Calculated density and net spin moment per atom of crystals that contain scandium

The following table contains calculated values of density and net spin moment per atom for 10 crystals that contain scandium. The calculations were carried out in VASP with PBE.

```
crystal	structure	density (g/cm³)	net moment per atom (μB)
ScCoSi	Pnma	4.99	0.000
ScMn6Sn6	P6/mmm	7.97	0.983
La2ScFeO6	R-3	6.28	0.500
ScAl2RuO6	R3	4.89	0.100
ScCo2CuS4	P4/mmm	4.71	0.149
ScCoSn	Fmmm	6.84	0.052
Ca2ScRuO6	R-3	4.36	0.300
Sc3FeBC3	Cm	4.25	0.138
ScCrB4	Pmmm	4.44	0.190
ScMn2SbO6	R3	5.20	1.000
```

The net spin moment per atom ranges from 0.000 μB for ScCoSi to 1.000 μB for ScMn2SbO6. In this table, net spin moment per atom and density are not related in any clear way. For the 3 crystals that contain cobalt, the net spin moment per atom averages 0.067 μB. The remaining crystals average 0.459 μB.